Table of surface energy, electron affinity and band gap for films that contain strontium

For 18 films that contain strontium I computed the surface energy, electron affinity and band gap using HSE06 as implemented in the unnamed plane-wave code. The values are collected below.

```
crystal           crystal structure    film  surface energy (J/m²)  electron affinity (eV)  band gap (eV)
Sr2TiO4(100)                 I4/mmm   9.7 Å                   1.07                     1.5           3.32
SrN6(010)                      Fddd   8.6 Å                   0.32                     1.5           4.78
Ba2SrS3(100)                   Immm  11.0 Å                   0.76                     1.6           2.70
Sr2ZnAsP(110)                Cmc2_1  12.2 Å                   0.90                     1.7           1.25
Sr5TeSe4(001)                  I4/m   9.4 Å                   0.34                     1.9           3.07
Sr2MgSb2(110)                Cmc2_1   9.2 Å                   0.79                     2.1           1.22
Sr3SiO(001)                    Pnma   3.5 Å                   0.68                     2.2           0.44
Sr2SnO4(110)                   Cmce  10.4 Å                   1.22                     2.2           3.79
SrNiO3(10-10)                P6_3mc  18.5 Å                   0.63                     2.3           3.16
SrTa2O6(11-20)                P-31m   7.9 Å                   0.97                     2.6           5.91
SrMg2As2(11-20)               P-3m1  17.6 Å                   0.83                     2.7           1.95
SrB2C2(101)                  I4/mcm   8.9 Å                   1.27                     2.9           1.09
SrCoGe2O6(001)                 C2/c   5.3 Å                   0.99                     2.9           3.85
SrCu2SiS4(100)                I-42m  12.3 Å                   0.35                     3.0           2.61
SrS3(100)                      Aea2   6.7 Å                   0.26                     3.1           2.25
SrAgBiSe3(010)               P2_1/m   6.3 Å                   0.55                     3.6           1.55
SrW2O6(010)                    C2/m  13.2 Å                   0.89                     4.1           2.65
Sr2ScBiO6(11-20)                R-3   8.7 Å                   1.12                     4.1           2.76
```

As far as I can tell, the electron affinity and the band gap vary independently in this table.